# Calculated maximum shift of a host atom, defect formation energy and outward shift of the neighbours of point defects in crystals that contain bismuth

This table contains maximum shift of a host atom, defect formation energy and outward shift of the neighbours of 10 point defects in crystals that contain bismuth. The values come from PET-MAD-S 1.6 calculations run in UPET.

| crystal | crystal structure | defect | max. shift of a host atom (Å) | defect formation energy (eV) | mean outward shift of neighbours (Å) |
|---|---|---|---|---|---|
| CuBiTeO | P4/nmm | Bi vacancy, cell of 31 atoms | 0.22 | 0.2 | 0.22 |
| Bi4Sb2Te9 | – | Bi-on-Te antisite (next to 3 Bi), sheet, cell of 30 atoms | 0.13 | 0.8 | −0.10 |
| Zr5Bi3As | P6_3/mcm | Zr vacancy (8-fold site), cell of 35 atoms | 0.10 | 0.9 | −0.07 |
| BiSbTe3 | – | Sb-on-Te antisite (next to 3 Bi and 3 Sb), sheet, cell of 20 atoms | 0.29 | 1.2 | −0.11 |
| BiSb3Te2Se4 | – | Se vacancy (site 2 of 4), sheet, cell of 19 atoms | 0.24 | 1.4 | −0.07 |
| TlBiSe2 | R-3m | Bi-on-Tl antisite, cell of 28 atoms | 0.21 | 1.5 | −0.19 |
| Cu2SnBi | P-6m2 | Bi-on-Cu antisite, cell of 32 atoms | 0.29 | 1.6 | 0.24 |
| Ga2InBi3 | P3m1 | Bi vacancy (next to 4 Ga), cell of 23 atoms | 0.89 | 2.4 | −0.02 |
| InBiS3 | P2_1/m | In vacancy, cell of 29 atoms | 1.31 | 3.8 | 0.33 |
| La2BiO2 | I4/mmm | La vacancy, cell of 24 atoms | 0.67 | 6.3 | 0.20 |

The maximum shift of a host atom ranges from 0.10 Å for the Zr vacancy in Zr5Bi3As to 1.31 Å for the In vacancy in InBiS3. Defect formation energy and maximum shift of a host atom tend to move together here. Crystals with a higher defect formation energy mostly show a larger maximum shift of a host atom. The tendency does not hold for the Zr vacancy in Zr5Bi3As compared with the Bi vacancy in CuBiTeO. With defect formation energy values of 0.9 eV and 0.2 eV, their maximum shifts of a host atom are 0.10 Å and 0.22 Å, so the maximum shift of a host atom of the Zr vacancy in Zr5Bi3As is smaller. Averaged over the 4 entries that contain tellurium, the maximum shift of a host atom is 0.22 Å, compared with 0.58 Å for the rest.

Conditions: neutral defects, energies relative to the pure elements as the source and sink of atoms.